Calculated minimum direct gap, electron affinity and ionisation energy of 12 films that contain phosphorus. Method HSE06, program VASP. Before these calculations, all structures were relaxed with PBEsol.

| crystal | crystal structure | film | minimum direct gap (eV) | electron affinity (eV) | ionisation energy (eV) |
|---|---|---|---|---|---|
| AlP(110) | zinc blende | 7.7 Å | 2.5 | 4.2 | 6.28 |
| Al3As2P(100) | I-4m2 | 4.0 Å | 2.9 | 3.5 | 6.18 |
| Al4AsP3(11-20) | R3m | 7.8 Å | 2.3 | 4.1 | 6.13 |
| BP(110) | zinc blende | 12.8 Å | 2.3 | 4.8 | 5.98 |
| Al2AsP(11-20) | R3m | 17.7 Å | 2.1 | 4.3 | 5.93 |
| InP(110) | – | 8 Å, P at the surface | 2.0 | 3.7 | 5.64 |
| AlGa2In2P5(010) | Imm2 | 6.0 Å | 1.3 | 4.8 | 5.61 |
| Ga4AsPN2(11-20) | – | 7 Å, P at the surface | 1.3 | 4.1 | 5.48 |
| GaTlAsP(11-20) | R3m | 6.2 Å | 1.1 | 4.4 | 5.35 |
| Al6Sb3As2P(010) | Cm | 18.7 Å | 1.6 | 4.2 | 5.23 |
| KZnP(11-20) | – | 8 Å, K at the surface | 2.2 | 2.1 | 4.26 |
| Li3P(10-10) | P6_3/mmc | 7.3 Å | 1.0 | 3.1 | 4.04 |

On the whole, the higher the ionisation energy, the larger the minimum direct gap. AlGa2In2P5(010) and KZnP(11-20) go against this. AlGa2In2P5(010) has the higher ionisation energy (5.61 eV against 4.26 eV) but a smaller minimum direct gap (1.3 eV against 2.2 eV). The 3 crystals that contain gallium have a mean minimum direct gap of 1.2 eV, the others 2.1 eV. The largest minimum direct gap belongs to Al3As2P(100) at 2.9 eV, the smallest minimum direct gap to Li3P(10-10) at 1.0 eV.